For 18 crystals that contain indium, the table gives the band gap and maximum zone-centre phonon frequency without LO shift as calculated with r2SCAN in the unnamed plane-wave code.

```
crystal     structure  band gap (eV)  max. phonon at Γ, no LO shift (cm⁻¹)
In7Au4Pd        P-43m           0.00                                   157
In7CuAu4        P-43m           0.00                                   161
InPd2Sn        P4/mmm           0.00                                   171
InCuPd2          P3m1           0.00                                   228
In7Sb2As4P        R3m           0.00                                   306
In5As2P3        I-4m2           0.62                                   325
AlIn2Sb2As       P3m1           0.00                                   346
GaInS3            R3c           0.83                                   355
In2S3            C2/m           0.93                                   359
AlGaIn2S4       I-42m           0.17                                   458
YScInN3          I4mm           1.06                                   594
Y2Sc3InN6        C2/m           1.09                                   609
La2TiInO6         R-3           0.64                                   675
GaInCu2O4        C2/m           0.83                                   697
InBSbAs           R3m           0.00                                   699
Al2In3N5        I-4m2           0.85                                   709
AlInO3       P6_3/mmc           3.04                                   784
In2Si2O7         C2/m           3.63                                  1154
```

A larger band gap mostly goes with a higher maximum zone-centre phonon frequency without LO shift. Against this tendency, GaInS3 has a larger band gap than InBSbAs (0.83 eV and 0.00 eV) and still a lower maximum zone-centre phonon frequency without LO shift (355 cm⁻¹ and 699 cm⁻¹). In2S3 and La2TiInO6 also run counter to the trend, with band gap values of 0.93 eV and 0.64 eV but maximum zone-centre phonon frequency without LO shift values of 359 cm⁻¹ and 675 cm⁻¹, respectively, i.e., a larger band gap but a lower maximum zone-centre phonon frequency without LO shift for In2S3. Averaged over the 4 crystals that contain oxygen, the maximum zone-centre phonon frequency without LO shift is 828 cm⁻¹. The remaining crystals average 391 cm⁻¹. Among these crystals, In2Si2O7 has the highest maximum zone-centre phonon frequency without LO shift, at 1154 cm⁻¹, and In7Au4Pd the lowest maximum zone-centre phonon frequency without LO shift, at 157 cm⁻¹. Calculations of this kind do not establish that each of these crystals can be prepared, and some are purely hypothetical.